Films with (11-20) faces and their calculated band gap, mean nearest-neighbour distance and electron affinity

For 7 films with (11-20) faces, the band gap, mean nearest-neighbour distance and electron affinity given below were obtained from PBEsol calculations performed in the unnamed code.

```
crystal	crystal structure	film	band gap (eV)	mean nearest-neighbour distance (Å)	electron affinity (eV)
LiGdSe2(11-20)	R-3m	8.1 Å	0.9	2.62	3.82
CsNiCl3(11-20)	P6_3/mmc	7.1 Å	1.0	2.55	4.31
Cd3SeS2(11-20)	P-3m1	3.9 Å	1.0	2.49	4.34
AlInAs2(11-20)	R3m	10.4 Å	0.8	2.49	4.33
ZnHgTeSe(11-20)	P3m1	4.3 Å	2.1	2.48	3.48
Be4CdSe2S3(11-20)	R3m	5.4 Å	2.3	2.11	3.88
ZrZnN2(11-20)	P3m1	8.2 Å	2.1	1.96	2.32
```

Among the entries, the largest mean nearest-neighbour distance belongs to LiGdSe2(11-20), at 2.62 Å, and the smallest to ZrZnN2(11-20), at 1.96 Å. The data show a tendency for the mean nearest-neighbour distance to be smaller in crystals whose band gap is larger. CsNiCl3(11-20) and AlInAs2(11-20) run counter to this trend. The band gap is 1.0 eV for CsNiCl3(11-20) and 0.8 eV for AlInAs2(11-20), whereas the mean nearest-neighbour distance is 2.55 Å and 2.49 Å, so that the mean nearest-neighbour distance of CsNiCl3(11-20) is larger despite its larger band gap.